Table of effective hole mass and minimum direct gap for crystals of space group P6_3/mmc

Calculated values of effective hole mass and minimum direct gap for 6 crystals of space group P6_3/mmc follow. Method: HSE06, program: VASP. The mean atomic mass is derived from the composition alone, not from the calculations.

```
crystal,hole mass (mₑ),minimum direct gap (eV),mean atomic mass (u)
NaBeBi,0.2,1.3,80
Si,0.3,1.7,28
ScInS2,0.3,2.2,56
NaTaO2,0.6,2.4,59
MgWN2,0.4,2.5,59
LiTaO2,0.6,2.7,55
```

As a rule, the entries with larger effective hole masses also show larger minimum direct gaps. The trend breaks for NaTaO2 and MgWN2. Although the effective hole mass of NaTaO2 is larger, at 0.6 mₑ against 0.4 mₑ, its minimum direct gap of 2.4 eV is smaller than the 2.5 eV of MgWN2. The minimum direct gap ranges from 1.3 eV for NaBeBi to 2.7 eV for LiTaO2.